Calculated gap between filled and empty levels and maximum atomic spin moment of point defects in crystals that contain nitrogen

We calculated the gap between filled and empty levels and maximum atomic spin moment of 10 point defects in crystals that contain nitrogen. The calculations used PBE and were run in SIESTA. All structures come from an earlier relaxation with PBEsol.

```
crystal  crystal structure                                      defect  gap between filled and empty levels (eV)  max. spin moment of an atom (μB)
GaAl3N4              P-43m                Ga vacancy, cell of 31 atoms                                     0.615                              0.63
Si3N4                I-43d                   C-doped, cell of 28 atoms                                     0.901                              0.63
GaAlN2              Pmc2_1                Al vacancy, cell of 31 atoms                                     0.520                              0.55
Sc3GaN4              P-43m                Sc vacancy, cell of 31 atoms                                     0.439                              0.55
ScAlN2                P3m1                  Si-doped, cell of 36 atoms                                     0.404                              0.50
Hf3N4                Fd-3m  Hf vacancy (6-fold site), cell of 27 atoms                                     0.000                              0.36
CaGeN2               I-42d                   B-doped, cell of 32 atoms                                     0.000                              0.14
Si2GeN4              I-42d                   B-doped, cell of 28 atoms                                     0.000                              0.12
HfNF          half-Heusler                   Y-doped, cell of 48 atoms                                     0.000                              0.10
RbC2N3                Pbcm                Rb vacancy, cell of 23 atoms                                     0.000                              0.10
```

Crystals with a larger gap between filled and empty levels mostly have a larger maximum atomic spin moment as well.